**Crystals that contain manganese: net spin moment per atom and formation energy**

Scope: 11 crystals that contain manganese. Quantities: net spin moment per atom and formation energy. All were calculated with PBE+U in VASP 6.6.1.

```
crystal,structure,net moment per atom (μB),formation energy (eV/atom)
CaMnCuF6,P-31c,0.444,-2.975
BaScMnO4,Pnma,0.000,-2.875
RbKMn2F10,Pmc2_1,0.429,-2.774
MnZn2CrF10,P2_1/c,0.500,-2.749
KMnCuF6,P-1,0.000,-2.563
K3Mn2O2F7,C2/c,0.429,-2.542
Ca3MnRu2O9,P1,0.333,-2.340
Mg2MnCr2O8,Pmn2_1,0.538,-2.323
Li2MnSbO4,Pmn2_1,0.527,-1.978
Mn8Zn3NiO16,P-4m2,0.071,-1.894
Mn2Co2Sb2O9,P-3c1,0.000,-1.784
```

A similar formation energy does not mean a similar net spin moment per atom. KMnCuF6 and K3Mn2O2F7 show -2.563 eV/atom and -2.542 eV/atom, but 0.000 μB and 0.429 μB. Knowing the formation energy of a crystal in this table does not help predict its net spin moment per atom.